### Table: band gap and volume per atom for crystals that contain caesium

The following table gives the band gap and volume per atom of 9 crystals that contain caesium. Every value in it was calculated with PW91 in SIESTA.

```json
[
  {"crystal": "CsF", "structure": "rock salt", "band gap (eV)": 5.4, "volume per atom (Å³)": 27.75},
  {"crystal": "CsCaF3", "structure": "cubic perovskite", "band gap (eV)": 7.0, "volume per atom (Å³)": 19.03},
  {"crystal": "Cs2HgPdI6", "structure": "I4/mmm", "band gap (eV)": 0.6, "volume per atom (Å³)": 43.60},
  {"crystal": "CsNbF6", "structure": "R-3", "band gap (eV)": 5.4, "volume per atom (Å³)": 19.28},
  {"crystal": "Cs4TaBiH12", "structure": "P-3m1", "band gap (eV)": 0.0, "volume per atom (Å³)": 20.09},
  {"crystal": "CsYCdN2", "structure": "P-4m2", "band gap (eV)": 0.2, "volume per atom (Å³)": 25.01},
  {"crystal": "Cs2AuPtH6", "structure": "Fm-3m", "band gap (eV)": 0.0, "volume per atom (Å³)": 16.52},
  {"crystal": "CsCdF3", "structure": "cubic perovskite", "band gap (eV)": 3.3, "volume per atom (Å³)": 18.69},
  {"crystal": "CsHgF3", "structure": "cubic perovskite", "band gap (eV)": 1.1, "volume per atom (Å³)": 20.05}
]
```

In this set, the volume per atom and the band gap appear to vary independently of each other. If I average the band gap over the 5 crystals that contain fluorine, I get 4.4 eV. For the rest the mean is 0.2 eV. A near match in volume per atom, 19.03 Å³ for CsCaF3 and 18.69 Å³ for CsCdF3, does not carry over to the band gap, which is 7.0 eV and 3.3 eV.